Formation energy and mean nearest-neighbour distance of crystals of space group Pm that contain sulfur

The table lists formation energy and mean nearest-neighbour distance for 17 crystals of space group Pm that contain sulfur, all calculated at the PBE level with GPAW.

```
crystal	formation energy (eV/atom)	mean nearest-neighbour distance (Å)
Li2Sb2SeS3	-0.646	2.5336
TaNbS5	-0.633	2.3915
LiSbSeS	-0.632	2.5574
Nb2GaCoS2	-0.629	2.3458
Li2Sb2Se3S	-0.618	2.6154
Cd4TeSeS2	-0.570	2.6136
ZnCd2HgSe3S	-0.550	2.5303
Na2Ga2SeS3	-0.547	2.5074
Cd5HgTeSe2S3	-0.530	2.6081
Zn3PbTeSe2S	-0.516	2.5172
Cd2Pb2Se3S	-0.513	2.8750
Zn2Pb2Se3S	-0.474	2.6166
Cd2Hg2TeSeS2	-0.384	2.6387
ReMoSbS2	-0.360	2.4398
Pt2Te2SeS	-0.348	2.5678
Hg2Pb2Se3S	-0.344	2.7342
TaBiS5	-0.298	2.3160
```

Within this set, the formation energy cannot be read off from the mean nearest-neighbour distance.